**Effective electron mass and band gap of crystals that contain oxygen**

The effective electron mass and band gap tabulated here were calculated for 18 crystals that contain oxygen. The calculations used PBEsol and were run in SIESTA 5.4.2. Note on method: the structures were relaxed with HSE06 ahead of, and independently of, the calculations reported here. The mean atomic mass listed here requires no calculation beyond averaging the atomic masses in the formula.

```
crystal,structure,electron mass (mₑ),band gap (eV),mean atomic mass (u)
Ba2RuBiO6,Fm-3m,1.271,0.3,68
BaSrScSbO6,R3,0.588,3.6,49
NbTlO4,P2/c,0.884,2.2,60
Zr2HfTiS6O2,C2,0.447,0.7,53
LuNbO4,I4_1/a,1.998,3.7,55
BaCaSnO4,Cmc2_1,0.415,2.6,51
Sr3Al2O6,I4/mmm,0.531,2.0,38
Ba4SO3,Cmce,0.487,2.0,79
BaSnPbO4,Cmc2_1,0.507,2.7,75
Ag2WO4,spinel,0.682,1.6,66
Na4InBH8Cl2O8,P-4m2,0.513,3.5,18
LiTaO3,R3c,0.953,3.7,47
KTaO3,cubic perovskite,0.379,2.0,54
YVO4,I4_1/amd,1.059,3.0,34
NaFeSb2O6,R3,1.392,0.7,42
ScTaPb2O6,P2_1/c,0.325,2.5,74
Ag4WMoO8,F-43m,0.824,1.7,60
BaSrScBiO6,R3,0.600,2.0,57
```

There is no evident trend linking the effective electron mass to the mean atomic mass across these entries.

Band gaps calculated with PBEsol are usually smaller than measured ones.